Using the unnamed code at the r2SCAN+D3(BJ) level, the gap between filled and empty levels and change in volume per atom were worked out for 9 point defects in crystals that contain indium, as the table shows.

| crystal | crystal structure | defect | gap between filled and empty levels (eV) | change in volume (%) |
|---|---|---|---|---|
| In2Si2O7 | C2/m | Ga-doped, cell of 44 atoms | 3.7 | −2.0 |
| Ga3InTe2Se2 | P3m1 | Al-doped, cell of 32 atoms | 0.9 | −0.9 |
| Zn2In2S5 | R3m | Se-doped, cell of 36 atoms | 0.4 | 0.6 |
| InSe | P-6m2 | Sr-doped, cell of 32 atoms | 0.3 | 2.4 |
| In2O3 | R-3c | P-doped, cell of 30 atoms | 0.2 | 5.0 |
| InSbTe2S | R3m | Br-doped, cell of 35 atoms | 0.0 | 3.0 |
| GaInTeSe | R3m | 11.1% Si | 0.0 | −0.4 |
| InHgAsSe | R3m | Cd-doped, cell of 28 atoms | 0.0 | −0.3 |
| CuInS2 | I-42d | C-doped, cell of 32 atoms | 0.0 | −2.5 |

In this table, the change in volume per atom and the gap between filled and empty levels showed no clear relation to each other.